# Degree of spin polarisation near the Fermi level, density of states near the Fermi level and maximum atomic spin moment of crystals of four elements

For 9 crystals of four elements, the degree of spin polarisation near the Fermi level, density of states near the Fermi level and maximum atomic spin moment were calculated with PBE using SIESTA 5.4.2. The results are collected in the following table. The geometries were not optimized with the present method. They had been relaxed with PBEsol in advance. Mean atomic masses are also listed. They follow from the formula of each crystal rather than from the calculations.

| crystal | structure | degree of spin polarisation (%) | DOS within 0.2 eV of the Fermi level (states/eV per atom) | max. spin moment of an atom (μB) | mean atomic mass (u) |
|---|---|---|---|---|---|
| Co3NiSiPb | P3m1 | 49.99 | 1.1 | 0.992 | 78 |
| Mn3In2Ru3C2 | P-4m2 | 23.03 | 0.7 | 2.394 | 72 |
| Li2FeCoO4 | P2/m | 5.63 | 0.2 | 3.816 | 24 |
| HfNbCrN3 | P3m1 | 6.55 | 0.3 | 2.286 | 61 |
| TaVBe2P2 | P-6m2 | 29.70 | 0.8 | 1.084 | 52 |
| ScFe2BiO6 | R3 | 99.99 | 0.5 | 3.586 | 46 |
| SrLaFe2O6 | R32 | 47.20 | 0.3 | 2.765 | 43 |
| MnCoSn2O6 | R3 | 97.05 | 0.6 | 4.275 | 45 |
| Fe5Co3NiPt | Amm2 | 53.58 | 0.9 | 2.719 | 71 |

The crystals MnCoSn2O6 and Co3NiSiPb mark the two ends of the range in maximum atomic spin moment, with 4.275 μB and 0.992 μB, respectively. Ordering the crystals by maximum atomic spin moment shows that the mean atomic mass mostly runs the other way. Those with a larger maximum atomic spin moment usually have a lower mean atomic mass. The trend does not hold for all pairs. The maximum atomic spin moment of Mn3In2Ru3C2 is larger than that of TaVBe2P2 (2.394 μB against 1.084 μB), but its mean atomic mass is higher (72 u against 52 u). The crystals SrLaFe2O6 and Fe5Co3NiPt have nearly the same maximum atomic spin moment (2.765 μB and 2.719 μB) but clearly different values of mean atomic mass (43 u and 71 u). Averaged over the 4 crystals that contain oxygen, the maximum atomic spin moment is 3.611 μB. The average for the other crystals is 1.895 μB.